The distance to the site's neighbours and change in volume per atom of 13 point defects in crystals that contain silicon appear in the table that follows. They come from calculations with PET-OMat-S, carried out in UPET 0.3.1.

| crystal | crystal structure | defect | mean distance to neighbours (Å) | change in volume (%) |
|---|---|---|---|---|
| Si2GeN4 | Cc | Sb-doped, cell of 28 atoms | 1.990 | 2.48 |
| CdSi2SnO7 | C2 | Bi-doped, cell of 33 atoms | 2.132 | 5.18 |
| SiN2 | Pa-3 | Tl-doped, cell of 48 atoms | 2.174 | 3.99 |
| SiGe | zinc blende | As-doped, cell of 32 atoms | 2.466 | 0.07 |
| SiSn | Cm | 6.25% Ga | 2.512 | -1.56 |
| WSi2 | I4/mmm | 10% Ni, −3.6% biaxial strain in the (001) plane | 2.581 | 1.41 |
| CoNi2Si6 | P-3m1 | 16.7% In | 2.609 | 10.05 |
| W3Si5Ge | Fmm2 | Al-doped, cell of 27 atoms | 2.671 | 0.53 |
| TiPt6Si2 | P-6 | As-doped, cell of 27 atoms | 2.704 | 1.16 |
| TiSi2 | Fddd | 4.17% Ga | 2.705 | 0.67 |
| LaMnSi | P4/nmm | 25% In | 2.708 | 6.10 |
| Pt4Si3Ge | Pm | Ag-doped, cell of 32 atoms | 2.746 | 0.83 |
| ScNiSi | Pnma | 12.5% Hf | 2.981 | -0.23 |

In this table there is no clear relation between the change in volume per atom and the distance to the site's neighbours. At one end of the range of changes in volume per atom stands CoNi2Si6 with 16.7% In, with 10.05 %. At the other end is SiSn with 6.25% Ga, with -1.56 %.